Poisson's ratio and effective electron mass of crystals that contain chlorine

The table below lists 11 crystals that contain chlorine with their Poisson's ratio and effective electron mass, all of them calculated with PBEsol in VASP.

```
crystal      structure  Poisson's ratio  electron mass (mₑ)
LiCuBrCl            Pm             0.39                0.28
Mg4AsCl5         P-62m             0.36                0.30
CdSn2Cl6         P-31m             0.39                0.37
Li4I3Cl          Pm-3m             0.23                0.38
K2ICl           P4/mmm             0.28                0.38
K4Br3Cl          Pm-3m             0.27                0.39
CsSrBrCl2         P4mm             0.31                0.40
K2BrCl          P4/mmm             0.27                0.40
Na2HCl          P4/mmm             0.23                0.43
CsRbLiInCl6      F-43m             0.27                0.48
CsRbPdCl6        F-43m             0.26                0.78
```

If you sort by Poisson's ratio, the effective electron masses tend to drop as you go, so a higher Poisson's ratio mostly goes with a smaller effective electron mass. An exception is CsRbLiInCl6: its Poisson's ratio is higher than that of Li4I3Cl (0.27 against 0.23), yet its effective electron mass is larger (0.48 mₑ against 0.38 mₑ). CsRbPdCl6 comes out with the largest effective electron mass in the table, 0.78 mₑ, while LiCuBrCl has the smallest, 0.28 mₑ. The 3 crystals that contain caesium have a mean effective electron mass of 0.55 mₑ, while the others average 0.37 mₑ.

Keep in mind that the calculations say nothing about whether each crystal can be made, and some of these exist only on paper.